The densities of states near the Fermi level of 17 crystals of four elements follow. They were calculated with VASP 6.6.1, using LAK. Before these calculations, the structures were relaxed with PBEsol. The mean atomic mass is taken directly from the formula.

| crystal | mean atomic mass (u) | DOS within 0.2 eV of the Fermi level (states/eV per atom) |
|---|---|---|
| ZrCdPbTe4 (R3m) | 131.6 | 0.319 |
| Pt2Ir2Si3Ge (Pm) | 116.4 | 0.122 |
| La6InCdC2 (P4/mmm) | 108.5 | 0.806 |
| Ba2CuWSe6 (I4/m) | 99.6 | 0.535 |
| In2Ni3Pd3Sb2 (Pmm2) | 96.8 | 0.477 |
| Hf2TaC2N (P-3m1) | 96.0 | 0.226 |
| SrTaP2Br (Ima2) | 82.1 | 0.208 |
| ZrHfNO (R3m) | 74.9 | 0.349 |
| NbGeSnC (P3m1) | 74.1 | 0.599 |
| HfVSiC (R3m) | 67.4 | 0.485 |
| YHfCu2Si4 (P4mm) | 63.4 | 0.390 |
| ZrTiWN3 (P3m1) | 60.8 | 0.427 |
| BaTaNb2O6 (Cm) | 60.0 | 0.265 |
| TiCr2WC2 (P4mm) | 60.0 | 0.558 |
| Hf2Ti2VN5 (I4/mmm) | 57.4 | 0.456 |
| YVCu2Si4 (P4mm) | 47.4 | 0.322 |
| TiTaGe2O6 (P4/mmm) | 47.0 | 0.264 |

There is no clear link between the density of states near the Fermi level and the mean atomic mass in these data. Of the crystals listed, 4 contain tantalum. Mean density of states near the Fermi level: 0.241 states/eV per atom. Mean for the remainder: 0.450 states/eV per atom. ZrCdPbTe4 and YVCu2Si4 have nearly the same density of states near the Fermi level: 0.319 states/eV per atom and 0.322 states/eV per atom. Their mean atomic mass differs clearly: 131.6 u and 47.4 u.

The calculations describe each crystal but not its preparation. Some of these crystals are purely theoretical.